# Calculated minimum direct gap, effective hole mass and effective electron mass, crystals of space group Amm2 that contain oxygen

Below: minimum direct gap, effective hole mass and effective electron mass for 6 crystals of space group Amm2 that contain oxygen, as calculated with SCAN in VASP. Before these runs, the structures had been relaxed using r2SCAN. The mean atomic mass in the table was not calculated in these runs. It follows from the formula.

| crystal | minimum direct gap (eV) | mean atomic mass (u) | hole mass (mₑ) | electron mass (mₑ) |
|---|---|---|---|---|
| ZrSiGe2O6 | 3.48 | 36 | 0.879 | 0.5 |
| ZrHfSi2O8 | 3.75 | 38 | 1.485 | 0.4 |
| ZrHfGe2O6 | 3.35 | 51 | 0.805 | 0.6 |
| KYHf2O6 | 4.94 | 58 | 1.577 | 1.0 |
| KLaHf2O6 | 4.27 | 63 | 1.372 | 0.6 |
| KHf2BiO6 | 4.25 | 70 | 1.769 | 1.1 |

A larger effective hole mass tended to go with a larger minimum direct gap in this table. ZrHfSi2O8 and KLaHf2O6 were one exception. Although ZrHfSi2O8 had the larger effective hole mass (1.485 mₑ, against 1.372 mₑ for KLaHf2O6), its minimum direct gap of 3.75 eV was smaller than the 4.27 eV of KLaHf2O6. Averaged over the 3 crystals that contain potassium, the minimum direct gap was 4.49 eV, against 3.53 eV for the rest. Of the crystals in the table, KYHf2O6 had the largest minimum direct gap (4.94 eV) and ZrHfGe2O6 the smallest minimum direct gap (3.35 eV).